We calculated the lattice parameter a and density of 6 crystals of space group Fd-3m that contain nitrogen using SevenNet-l3i5 as implemented in SevenNet. The table below collects the values. No calculation was needed for the mean atomic mass, which followed from each formula.

\begin{tabular}{lrrr}
\hline
crystal & a (Å) & mean atomic mass (u) & density (g/cm³) \\
\hline
Si3N4 & 7.788 & 20.0 & 3.945 \\
Ge3N4 & 8.316 & 39.1 & 6.327 \\
ScGaN2 & 8.821 & 35.7 & 5.524 \\
Hf3N4 & 9.071 & 84.5 & 10.528 \\
Sn3N4 & 9.143 & 58.9 & 7.162 \\
Sr2NF & 10.737 & 52.1 & 4.471 \\
\hline
\end{tabular}

At one end of the range was Hf3N4, with a density of 10.528 g/cm³. At the other was Si3N4, with 3.945 g/cm³. The mean atomic mass and the density tended to go up together in this table.

One exception was Sr2NF compared with Ge3N4. Its mean atomic mass was higher, at 52.1 u versus 39.1 u, but its density, at 4.471 g/cm³, was lower than the 6.327 g/cm³ of Ge3N4. What made Sr2NF less dense than Ge3N4 was the space its atoms took up, 19.338 Å³ each compared with 10.270 Å³. Density is the mean atomic mass divided by the volume per atom, and the larger volume of Sr2NF outweighed the greater mass of its atoms. Along the series Si3N4 3.945 g/cm³, Ge3N4 6.327 g/cm³, Sn3N4 7.162 g/cm³, in which one element moved down a group of the periodic table, the density rose at every step.